**Crystals of space group Imm2 and their Young's modulus and band gap**

For 11 crystals of space group Imm2, we compute the Young's modulus and band gap with PBEsol, using VASP 6.6.1, and collect the results in the table below.

```json
[
  {"crystal": "Ga3Sb2As", "Young's modulus (GPa)": 83.9, "band gap (eV)": 0.0},
  {"crystal": "In3Sb2As", "Young's modulus (GPa)": 57.6, "band gap (eV)": 0.0},
  {"crystal": "AlB2As3", "Young's modulus (GPa)": 186.7, "band gap (eV)": 0.3},
  {"crystal": "Ga5SbAs2P2", "Young's modulus (GPa)": 107.0, "band gap (eV)": 0.4},
  {"crystal": "B3Sb2As", "Young's modulus (GPa)": 226.3, "band gap (eV)": 0.6},
  {"crystal": "Ga2InN3", "Young's modulus (GPa)": 215.8, "band gap (eV)": 0.7},
  {"crystal": "MgCd4Se4S", "Young's modulus (GPa)": 42.6, "band gap (eV)": 0.8},
  {"crystal": "Al3Sb2As", "Young's modulus (GPa)": 80.5, "band gap (eV)": 1.0},
  {"crystal": "BaSrLi2P2", "Young's modulus (GPa)": 81.2, "band gap (eV)": 1.0},
  {"crystal": "Zn2BeSe2S", "Young's modulus (GPa)": 93.2, "band gap (eV)": 2.0},
  {"crystal": "SiSnC2O8", "Young's modulus (GPa)": 95.6, "band gap (eV)": 2.2}
]
```

In this table, the Young's modulus and the band gap show no clear relation. Along B3Sb2As 226.3 GPa, Al3Sb2As 80.5 GPa, Ga3Sb2As 83.9 GPa, In3Sb2As 57.6 GPa, where each step swaps one element for the next member of its group, the Young's modulus shows no consistent trend. Of all the crystals here, B3Sb2As shows the highest Young's modulus, at 226.3 GPa, while MgCd4Se4S shows the lowest Young's modulus, at 42.6 GPa.